Crystals that contain hafnium and their calculated density, volume per atom and minimum direct gap

For 7 crystals that contain hafnium, the table reports density, volume per atom and minimum direct gap as obtained from calculations with RPBE. These calculations were carried out in GPAW. The mean atomic mass is included for reference. It is obtained from the formula rather than computed.

| crystal | structure | density (g/cm³) | mean atomic mass (u) | volume per atom (Å³) | minimum direct gap (eV) |
|---|---|---|---|---|---|
| Sr2HfSnO6 | P4/mmm | 6.54 | 57 | 14.4 | 2.686 |
| SrHfO3 | R3m | 7.08 | 63 | 14.7 | 4.145 |
| ZrHf3O8 | P-4m2 | 8.95 | 63 | 11.7 | 4.324 |
| HfO2 | rutile | 8.86 | 70 | 13.2 | 3.887 |
| HfO2 | P4_2/nmc | 10.03 | 70 | 11.6 | 4.690 |
| HfTiPb2O6 | I4/m | 8.94 | 74 | 13.7 | 2.417 |
| HfPtSi | half-Heusler | 11.52 | 134 | 19.3 | 2.137 |

Of the crystals listed, HfPtSi has the largest volume per atom, at 19.3 Å³. The smallest volume per atom belongs to HfO2 (P4_2/nmc), at 11.6 Å³. In most cases, a larger volume per atom goes with a smaller minimum direct gap. SrHfO3 runs against this tendency when compared with HfTiPb2O6. Its volume per atom is larger, with 14.7 Å³ as opposed to 13.7 Å³. Its minimum direct gap, however, is larger, with 4.145 eV as opposed to 2.417 eV.